### Point defects in crystals that contain hydrogen, gap between filled and empty levels and maximum atomic spin moment

The 9 point defects in crystals that contain hydrogen in the table are listed with their gap between filled and empty levels and maximum atomic spin moment. These were obtained from calculations with HSE06 in VASP. The structures used here are those relaxed with PBE.

```
crystal    crystal structure                                      defect  gap between filled and empty levels (eV)  max. spin moment of an atom (μB)
Sr2H3I                 P-3m1  H vacancy (12-fold site), cell of 23 atoms                                       0.4                               0.0
FeH4Cl2O2               C2/m                                       25% N                                       2.3                               4.0
GdH3O3                P6_3/m                 O vacancy, cell of 27 atoms                                       4.9                               6.9
LiMgH3                   R3c         Li-on-Mg antisite, cell of 70 atoms                                       0.2                               0.1
LiHF2                   R-3m                   O-doped, cell of 32 atoms                                       2.1                               0.8
SrGaSnH                 P3m1                  Bi-doped, cell of 36 atoms                                       0.0                               0.1
InHF2                 P4/mmm                                       25% O                                       2.0                               0.8
RbNaHI                  P4mm                                      25% Te                                       0.0                               0.5
ScHO2                   Pnma                Sc vacancy, cell of 31 atoms                                       1.4                               0.6
```

The largest maximum atomic spin moment belongs to the O vacancy in GdH3O3 (6.9 μB), the smallest maximum atomic spin moment to the H vacancy in Sr2H3I (0.0 μB). In most cases, a crystal whose gap between filled and empty levels is larger also has a larger maximum atomic spin moment.

An exception: the H vacancy in Sr2H3I, with a larger gap between filled and empty levels than RbNaHI with 25% Te (0.4 eV against 0.0 eV), has a maximum atomic spin moment of 0.0 μB, which is smaller than the 0.5 μB of RbNaHI with 25% Te. Averaged over the 3 crystals that contain oxygen, the maximum atomic spin moment is 3.8 μB. Averaged over the others, it is 0.4 μB.